Crystals of space group P6_222 that contain silicon: formation energy, density and lattice parameter a

The table below lists formation energy, density and lattice parameter a for 7 crystals of space group P6_222 that contain silicon, calculated with SevenNet-0 in SevenNet 0.13.0.

\begin{tabular}{lrrr}
\hline
crystal & formation energy (eV/atom) & density (g/cm³) & a (Å) \\
\hline
CrSi2 & -0.410 & 5.04 & 4.4069 \\
VSi2 & -0.505 & 4.63 & 4.5628 \\
WSi2 & -0.377 & 9.72 & 4.6260 \\
MoSi2 & -0.527 & 6.21 & 4.6491 \\
TaSi2 & -0.483 & 8.94 & 4.8082 \\
NbSi2 & -0.563 & 5.58 & 4.8204 \\
SiO2 & -2.834 & 2.37 & 5.1059 \\
\hline
\end{tabular}

There is a tendency for the formation energy to go down as the lattice parameter a goes up, with some exceptions. WSi2 and CrSi2 go against this tendency. WSi2 has the larger lattice parameter a (4.6260 Å against 4.4069 Å), yet its formation energy is higher (-0.377 eV/atom against -0.410 eV/atom). The lattice parameter a is largest for SiO2, with 5.1059 Å, and smallest for CrSi2, with 4.4069 Å.